We have now calculated the band gap, ionisation energy and electron affinity for 6 sheets that contain sulfur, using PBEsol+D3(BJ) in PySCF 2.15.1, and the results are collected in the table. The crystal structures were relaxed beforehand with PBE+D3(BJ).

| crystal | form | band gap (eV) | ionisation energy (eV) | electron affinity (eV) |
|---|---|---|---|---|
| SnSeS | single layer | 0.874 | 6.19 | 5.314 |
| InS | 3 layers | 1.787 | 5.76 | 3.977 |
| Al2SeS | 2 layers | 1.601 | 5.76 | 4.164 |
| SnS2 | parallel, S over Sn | 1.287 | 7.04 | 5.756 |
| GeSnSe2S2 | 2 layers | 0.171 | 5.76 | 5.586 |
| In2SeS | 2 layers | 1.107 | 5.83 | 4.719 |

- None of the other crystals reaches the electron affinity of SnS2, which is 5.756 eV, and none goes below that of InS, which is 3.977 eV.
- Where the electron affinity is larger, the band gap is usually smaller.
- A case that breaks the pattern is SnS2 next to SnSeS. Its electron affinity is larger, 5.756 eV compared with 5.314 eV, and still its band gap is larger, 1.287 eV compared with 0.874 eV.
- Splitting the table, we find a mean electron affinity of 5.552 eV for the 3 crystals that contain tin and 4.287 eV for the others.